So we have 9 crystals that contain tungsten. For each, the table shows the density of states near the Fermi level, mean nearest-neighbour distance, formation energy and density, calculated with PBE. The code was VASP 6.6.1.

<table>
<tr><th>crystal</th><th>structure</th><th>DOS within 0.2 eV of the Fermi level (states/eV per atom)</th><th>mean nearest-neighbour distance (Å)</th><th>formation energy (eV/atom)</th><th>density (g/cm³)</th></tr>
<tr><td>WMoCO</td><td>P3m1</td><td>0.392</td><td>2.018</td><td>-0.2843</td><td>10.4</td></tr>
<tr><td>HfW2CN2</td><td>I4/mmm</td><td>0.460</td><td>2.140</td><td>-0.2969</td><td>14.8</td></tr>
<tr><td>K2NaWF6</td><td>Fm-3m</td><td>1.641</td><td>2.288</td><td>-2.3483</td><td>4.1</td></tr>
<tr><td>WSiGe</td><td>Cm</td><td>0.183</td><td>2.627</td><td>-0.1070</td><td>10.8</td></tr>
<tr><td>Al2W</td><td>antifluorite</td><td>1.152</td><td>2.645</td><td>0.6596</td><td>6.9</td></tr>
<tr><td>HfWSi2</td><td>P4/mmm</td><td>0.617</td><td>2.680</td><td>-0.1762</td><td>10.9</td></tr>
<tr><td>CuW</td><td>R-3m</td><td>0.640</td><td>2.708</td><td>0.4139</td><td>14.2</td></tr>
<tr><td>Ti3W4</td><td>Fmmm</td><td>1.214</td><td>2.733</td><td>0.0030</td><td>12.7</td></tr>
<tr><td>HfTiW4</td><td>F-43m</td><td>0.429</td><td>2.822</td><td>-0.0654</td><td>14.8</td></tr>
</table>

Which crystal has the largest mean nearest-neighbour distance? That's HfTiW4, at 2.822 Å. The smallest belongs to WMoCO, at 2.018 Å. Put the formation energy next to the mean nearest-neighbour distance. Mostly, when one goes up, so does the other. The trend isn't perfect. Compare Al2W with HfTiW4. Formation energy: 0.6596 eV/atom and -0.0654 eV/atom. Mean nearest-neighbour distance: 2.645 Å and 2.822 Å. So Al2W has the higher formation energy, but its mean nearest-neighbour distance is smaller.